This page collects 11 crystals that contain nitrogen together with their band gaps, which we calculated with AM05 using Elk 10.4.9. The geometries were taken from an earlier relaxation with PBEsol. The mean atomic mass in the table was not calculated but simply worked out from each formula.

```
crystal          mean atomic mass (u)  band gap (eV)
ScGaN2 (P3m1)                    35.7            2.2
ScBN2 (P3m1)                     20.9            1.9
ScGaN2 (R-3m)                    35.7            1.4
Y3InN4 (Cmmm)                    54.7            0.8
ScAlN2 (R-3m)                    25.0            0.7
Sc5InN6 (C2/m)                   35.3            0.4
ScV2IN2 (P-6m2)                  50.3            0.0
TiTaCN (P3m1)                    63.7            0.0
AlGaSbN (P3m1)                   58.1            0.0
YSc2N3 (Immm)                    36.8            0.0
HfTaCN (P3m1)                    96.4            0.0
```

The 7 crystals that contain scandium have a mean band gap of 0.9 eV, while the others average 0.2 eV. Sorting the table by band gap shows the mean atomic mass mostly falling, so crystals with a larger band gap usually have a lower mean atomic mass. One exception to this is ScGaN2 (P3m1), which has a larger band gap than ScAlN2 (2.2 eV against 0.7 eV), yet its mean atomic mass of 35.7 u is higher than the 25.0 u of ScAlN2.

The band gaps here come from AM05, which usually gives values smaller than measured.